## Outward shift of the neighbours, defect formation energy and maximum shift of a host atom in a set of point defects in crystals that contain nickel

In this example we look at 8 point defects in crystals that contain nickel. For each of them the table gives the outward shift of the neighbours, defect formation energy and maximum shift of a host atom, all calculated with PET-OMat-S using UPET.

```
crystal      crystal structure                                                                 defect  mean outward shift of neighbours (Å)  defect formation energy (eV)  max. shift of a host atom (Å)
In2Ni6BiSb                Pmm2                             In vacancy (site 2 of 2), cell of 29 atoms                                  0.09                           2.5                          0.720
InNi3Sn2                P6/mmm                                           Sn vacancy, cell of 35 atoms                                  0.04                           1.9                          0.243
TiNi                    P2_1/m  Ti vacancy, −1.5% biaxial strain in the (010) plane, cell of 23 atoms                                 -0.01                           2.7                          0.193
Ni4SiGe3                    Pm                                           Si vacancy, cell of 31 atoms                                  0.09                           1.9                          0.175
Rb4Ni3Pd3S8                 C2                      Ni-on-Pd antisite (site 3 of 3), cell of 36 atoms                                 -0.14                           0.0                          0.148
FeNiPt2                 P4/mmm                                           Pt vacancy, cell of 31 atoms                                 -0.05                           1.9                          0.102
Al8NiCuMo2              P4/mmm                   Mo vacancy (next to 8 Al and 2 Ni), cell of 23 atoms                                 -0.06                           2.9                          0.080
ZrNi5                    F-43m                                    Ni-on-Zr antisite, cell of 24 atoms                                 -0.04                           4.1                          0.057
```

The maximum shift of a host atom and the outward shift of the neighbours generally go up together here: where the maximum shift of a host atom is larger, the outward shift of the neighbours is usually larger too. We should not expect the rule to hold for every pair. For the Ni-on-Pd antisite in Rb4Ni3Pd3S8 and the Ni-on-Zr antisite in ZrNi5, the maximum shift of a host atom values are 0.148 Å and 0.057 Å, so the Ni-on-Pd antisite in Rb4Ni3Pd3S8 has the larger one, but the outward shift of the neighbours values are -0.14 Å and -0.04 Å, and the outward shift of the neighbours of the Ni-on-Pd antisite in Rb4Ni3Pd3S8 is smaller. If we sort the table by maximum shift of a host atom, the In vacancy in In2Ni6BiSb comes out on top with 0.720 Å, and the Ni-on-Zr antisite in ZrNi5 sits at the bottom with 0.057 Å.